The table lists 13 point defects in crystals that contain tungsten together with their change in volume per atom, distance to the site's neighbours and density of states near the Fermi level. All values were calculated with PBE+D3(BJ) in VASP 6.6.1.

| crystal | crystal structure | defect | change in volume (%) | mean distance to neighbours (Å) | DOS within 0.4 eV of the Fermi level (states/eV per atom) |
|---|---|---|---|---|---|
| NbWSeS3 | P3m1 | Zr-doped, cell of 24 atoms | 1.798 | 2.57 | 0.4 |
| NbWS4 | P-6m2 | 6.25% Sb | 1.895 | 2.93 | 0.3 |
| VW2MoS8 | Pmm2 | Re-doped, cell of 24 atoms | -2.049 | 2.40 | 0.2 |
| TaWS4 | P-6m2 | In-doped, cell of 24 atoms | 2.168 | 2.57 | 0.2 |
| HfTaW2Se8 | P-6m2 | 4.17% P | -0.904 | 2.52 | 0.3 |
| TaWSe2S2 | P3m1 | 12.5% Sb | 0.237 | 2.95 | 0.3 |
| NbW3S8 | Imm2 | 12.5% Cl | 0.782 | 2.48 | 0.0 |
| W3MoTe8 | Pm | 12.5% As | -3.543 | 2.66 | 0.3 |
| NbWSe2S2 | P3m1 | 12.5% Sb | 0.464 | 2.95 | 0.3 |
| VWS4 | P-6m2 | Bi-doped, cell of 24 atoms | 5.657 | 2.62 | 0.4 |
| HfW3S8 | P-6m2 | Nb-doped, cell of 36 atoms | 0.497 | 2.46 | 0.2 |
| ReWSeS3 | P3m1 | 8.33% P | 0.894 | 2.40 | 0.2 |
| W2SnS6 | P3m1 | As-doped, cell of 36 atoms | -0.675 | 2.57 | 0.1 |

Now we compare the change in volume per atom with the density of states near the Fermi level. In this table, no clear relation between them can be seen. Look at the column for the change in volume per atom. Its largest entry, 5.657 %, is that of Bi-doped VWS4. Its smallest entry, -3.543 %, is that of W3MoTe8 with 12.5% As.